For 16 crystals that contain molybdenum, the minimum optical phonon frequency and Fermi velocity were calculated with VASP at the PBE level and are given in the table.

| crystal | structure | min. optical phonon at Γ (cm⁻¹) | mean Fermi velocity (×10⁵ m/s) |
|---|---|---|---|
| Nb3Mo | Fm-3m | 185 | 5.687 |
| NiMo | P4/nmm | -28 | 2.123 |
| ZrMoSi2 | R-3m | 137 | 3.237 |
| NbMo | Imma | 181 | 6.718 |
| TiCo2Mo | Heusler | 186 | 3.115 |
| TiMn2Mo | Heusler | 224 | 3.441 |
| Al2Mo | I4/mmm | 239 | 3.064 |
| FeNiPtMo | P4mm | 110 | 3.156 |
| ReMoP2 | P-3m1 | 84 | 5.117 |
| TiAlMo | P3m1 | -56 | 3.116 |
| Al2NiMo | Heusler | 177 | 4.004 |
| NiMo3 | Cu3Au type | 180 | 5.206 |
| Al2RhMo | P4/mmm | 71 | 5.402 |
| TiCoAuMo | P4mm | 113 | 2.637 |
| TiCoNiMo | F-43m | 166 | 1.966 |
| WMo2 | P-3m1 | 173 | 7.552 |

With 239 cm⁻¹, Al2Mo has the highest minimum optical phonon frequency in the table, while TiAlMo has the lowest, -56 cm⁻¹. Comparing the Fermi velocity with the minimum optical phonon frequency for these crystals gives no clear relation. Although FeNiPtMo and TiAlMo are close in Fermi velocity, at 3.156 ×10⁵ m/s and 3.116 ×10⁵ m/s, their minimum optical phonon frequency values of 110 cm⁻¹ and -56 cm⁻¹ are clearly different. Negative entries in the phonon table represent imaginary frequencies, which show that the structure is not stable in the form given.